**Densities of states near the Fermi level of crystals of space group I-4m2 that contain oxygen**

What follows is a table of densities of states near the Fermi level for 6 crystals of space group I-4m2 that contain oxygen, computed with PBE+U in GPAW 26.7.0. The crystal structures had been relaxed with PBEsol before these calculations. The column for mean atomic mass doesn't depend on the calculations at all, only on the formula.

```json
[
  {"crystal": "NbRuO4", "DOS within 0.2 eV of the Fermi level (states/eV per atom)": 0.59, "mean atomic mass (u)": 43.0},
  {"crystal": "Li2MnCoO4", "DOS within 0.2 eV of the Fermi level (states/eV per atom)": 0.33, "mean atomic mass (u)": 24.0},
  {"crystal": "MnCoAg2O4", "DOS within 0.2 eV of the Fermi level (states/eV per atom)": 0.47, "mean atomic mass (u)": 49.2},
  {"crystal": "Li2FeCuO4", "DOS within 0.2 eV of the Fermi level (states/eV per atom)": 0.18, "mean atomic mass (u)": 24.7},
  {"crystal": "TiNbO4", "DOS within 0.2 eV of the Fermi level (states/eV per atom)": 0.57, "mean atomic mass (u)": 34.1},
  {"crystal": "Li2NiCuO4", "DOS within 0.2 eV of the Fermi level (states/eV per atom)": 0.27, "mean atomic mass (u)": 25.0}
]
```

Of all entries, NbRuO4 shows the highest density of states near the Fermi level, 0.59 states/eV per atom, and Li2FeCuO4 the lowest, 0.18 states/eV per atom. By and large, the density of states near the Fermi level is higher for crystals whose mean atomic mass is higher. Not every crystal follows the trend. For MnCoAg2O4 the mean atomic mass is 49.2 u, higher than the 43.0 u of NbRuO4, and still its density of states near the Fermi level (0.47 states/eV per atom) is lower than that of NbRuO4 (0.59 states/eV per atom).